Crystals of space group Pm-3m that contain oxygen: band gap and lattice parameter a

The table lists band gap and lattice parameter a for 10 crystals of space group Pm-3m that contain oxygen. All values were calculated with r2SCAN in GPAW.

| crystal | band gap (eV) | a (Å) |
|---|---|---|
| MgCu3O4 | 0.0 | 4.202 |
| Ba3GeO | 0.0 | 5.400 |
| Ba3SiO | 0.0 | 5.391 |
| Ba3SnO | 0.0 | 5.491 |
| Ba3PbO | 0.0 | 5.510 |
| Ca3SnO | 0.2 | 4.827 |
| K3AuO | 0.7 | 5.218 |
| K3BrO | 1.4 | 5.188 |
| Mg3CdO4 | 1.8 | 4.395 |
| Mg3NiO4 | 2.8 | 4.194 |

Mostly, the lattice parameter a is smaller in crystals whose band gap is larger. The tendency does not always hold. For K3AuO, the band gap is larger than for MgCu3O4 (0.7 eV against 0.0 eV), and still its lattice parameter a is larger (5.218 Å against 4.202 Å). Of all entries, Ba3PbO shows the largest lattice parameter a (5.510 Å) and Mg3NiO4 the smallest (4.194 Å).